# Crystals of space group P4mm: density, elastic constant C44, minimum optical phonon frequency and maximum zone-centre phonon frequency without LO shift

Listed below are 9 crystals of space group P4mm, each with its density, elastic constant C44, minimum optical phonon frequency and maximum zone-centre phonon frequency without LO shift, all calculated with PET-OMat-S as implemented in UPET.

```
crystal,density (g/cm³),C44 (GPa),min. optical phonon at Γ (cm⁻¹),"max. phonon at Γ, no LO shift (cm⁻¹)"
Co2Cu2SbAs,8.5,22.3,99.12,257.3
Al2CuIr,9.1,97.6,124.06,360.7
VCr2WN2,9.9,118.9,128.76,621.3
TiNiIrRu,12.0,98.1,125.43,243.4
Cs2KLiCl4,2.6,3.0,22.84,328.9
TaCoPtRu,15.2,93.9,107.12,186.0
Co3Au5,15.6,31.1,27.88,232.6
TiCuPtW,13.6,74.7,105.95,252.6
Cd3CoAgAu3,12.5,36.5,59.70,156.8
```

Of the crystals listed, VCr2WN2 has the highest elastic constant C44, at 118.9 GPa, and Cs2KLiCl4 the lowest elastic constant C44, at 3.0 GPa. Crystals with a higher elastic constant C44 tend, on the whole, to have a higher minimum optical phonon frequency as well. One departure concerns Co3Au5 and Co2Cu2SbAs. With an elastic constant C44 of 31.1 GPa, Co3Au5 exceeds Co2Cu2SbAs (22.3 GPa), while its minimum optical phonon frequency, at 27.88 cm⁻¹, is lower than that of Co2Cu2SbAs, at 99.12 cm⁻¹.